Calculated density, elastic constant C11 and density of states near the Fermi level for crystals of two elements

The density, elastic constant C11 and density of states near the Fermi level of 10 crystals of two elements were calculated with optB88-vdW, using VASP 6.6.1, and are given in the table. The mean atomic mass column comes from the formula, not from the calculations.

```
crystal             density (g/cm³)  mean atomic mass (u)  C11 (GPa)  DOS within 0.2 eV of the Fermi level (states/eV per atom)
CoSi2 (fluorite)              4.934                    38      225.3                                                      0.353
YAl3 (Cu3Au type)             3.631                    42      146.3                                                      0.332
InN (rock salt)               8.227                    64      259.7                                                      0.020
YGa3 (Cu3Au type)             6.326                    75      113.8                                                      0.420
HfC (rock salt)              12.603                    95      521.1                                                      0.140
GeSn (zinc blende)            5.260                    96       70.9                                                      0.067
TaC (zinc blende)            11.339                    96      326.3                                                      0.370
YIn3 (Cu3Au type)             7.195                   108       84.8                                                      0.464
NbRe2 (I4/mmm)               16.017                   155      448.4                                                      0.828
LaBi (rock salt)              7.895                   174      124.7                                                      0.120
```

- The highest elastic constant C11 belongs to HfC (521.1 GPa), the lowest elastic constant C11 to GeSn (70.9 GPa).
- Elastic constant C11 tends to be higher where density is higher.
- YIn3 and CoSi2 go against this: YIn3 has the higher density (7.195 g/cm³ against 4.934 g/cm³) but the lower elastic constant C11 (84.8 GPa against 225.3 GPa).
- The 3 crystals that contain yttrium have a mean elastic constant C11 of 115.0 GPa, the rest 282.3 GPa.